Crystals of space group Pmmn, calculated density and volume per atom

The density and volume per atom of 9 crystals of space group Pmmn in this table come from SevenNet-l3i5 calculations in SevenNet.

\begin{tabular}{lrr}
\hline
crystal & density (g/cm³) & volume per atom (Å³) \\
\hline
HfVN2 & 10.304 & 10.4 \\
HfNbC2 & 10.259 & 12.0 \\
HfTiN2 & 9.828 & 10.7 \\
ZrHfO4 & 8.024 & 11.5 \\
Pb2SeS & 7.629 & 28.6 \\
Ta2O5 & 7.400 & 14.2 \\
CoPdSi2 & 7.316 & 12.6 \\
Zr2CN & 6.777 & 12.8 \\
CoNiSi4 & 4.908 & 13.0 \\
\hline
\end{tabular}

Where the density is higher, the volume per atom is usually smaller. An exception: Pb2SeS has a higher density than Zr2CN (7.629 g/cm³ against 6.777 g/cm³), while its volume per atom is larger (28.6 Å³ against 12.8 Å³). Heavier atoms explain why Pb2SeS is denser than Zr2CN even with more room per atom: the mean atomic mass is 131 u for Pb2SeS and 52 u for Zr2CN. Split by whether they contain hafnium, the crystals give mean volume per atom values of 11.2 Å³ (4 crystals) and 16.2 Å³ (the rest). The largest volume per atom belongs to Pb2SeS (28.6 Å³), the smallest to HfVN2 (10.4 Å³).